Table of effective hole mass and effective electron mass for crystals that contain titanium

The effective hole mass and effective electron mass given here for 7 crystals that contain titanium are calculated values, obtained with revPBE in GPAW. The geometries were taken from an earlier relaxation with PBEsol.

```json
[
  {"crystal": "TiSnPb2O6", "structure": "I4mm", "hole mass (mₑ)": 0.629, "electron mass (mₑ)": 0.331},
  {"crystal": "TiSiC2", "structure": "P3m1", "hole mass (mₑ)": 0.645, "electron mass (mₑ)": 1.062},
  {"crystal": "TiSnPb2O6", "structure": "P4mm", "hole mass (mₑ)": 0.674, "electron mass (mₑ)": 0.810},
  {"crystal": "BaSrTi2O6", "structure": "P4mm", "hole mass (mₑ)": 1.198, "electron mass (mₑ)": 0.604},
  {"crystal": "ZrTi3SO7", "structure": "Cm", "hole mass (mₑ)": 2.104, "electron mass (mₑ)": 1.611},
  {"crystal": "ZrTi3S4O4", "structure": "Cm", "hole mass (mₑ)": 2.250, "electron mass (mₑ)": 1.529},
  {"crystal": "Zr2TiSiO8", "structure": "I-4m2", "hole mass (mₑ)": 3.831, "electron mass (mₑ)": 1.616}
]
```

The effective electron mass ranges from 0.331 mₑ for TiSnPb2O6 (I4mm) to 1.616 mₑ for Zr2TiSiO8. A larger effective hole mass is in general accompanied by a larger effective electron mass. One departure is seen for BaSrTi2O6, whose effective hole mass of 1.198 mₑ is larger than the 0.645 mₑ of TiSiC2, while its effective electron mass of 0.604 mₑ is smaller than the 1.062 mₑ of TiSiC2. For the 3 crystals that contain zirconium, the mean effective electron mass amounts to 1.585 mₑ. For all others it is 0.702 mₑ.